Summary of minimum optical phonon frequency, bulk modulus and elastic constant C33 in crystals that contain silicon

For 8 crystals that contain silicon, we calculated the minimum optical phonon frequency, bulk modulus and elastic constant C33 with SevenNet-l3i5, using SevenNet 0.13.0, and collect the results here.

| crystal | structure | min. optical phonon at Γ (cm⁻¹) | bulk modulus (GPa) | C33 (GPa) |
|---|---|---|---|---|
| Co2NiRuSi8 | P4/mmm | 94.37 | 172 | 181 |
| Ni3RuSi8 | P4/mmm | 81.49 | 174 | 203 |
| Ni2Pt2SiGe | P3m1 | 73.51 | 159 | 149 |
| Si2Ge3Pb | I-4m2 | 59.58 | 67 | 90 |
| LaSiGe | I-4m2 | 56.07 | 65 | 84 |
| BaZn4Si3 | P4/mmm | 54.07 | 58 | 96 |
| Ti2Ta5SiC6 | R3m | 49.67 | 242 | 358 |
| ZrSi7C8 | R3m | 42.90 | 186 | 408 |

Looking across the table, bulk modulus and elastic constant C33 mostly move together, a higher bulk modulus usually meaning a higher elastic constant C33. Si2Ge3Pb runs against this trend: its bulk modulus is higher than that of BaZn4Si3 (67 GPa against 58 GPa), yet its elastic constant C33, at 90 GPa, is lower than the 96 GPa of BaZn4Si3. Averaged over the 3 entries that contain germanium, the elastic constant C33 is 108 GPa. For the rest it is 249 GPa. In this set, the elastic constant C33 is highest for ZrSi7C8 (408 GPa) and lowest for LaSiGe (84 GPa).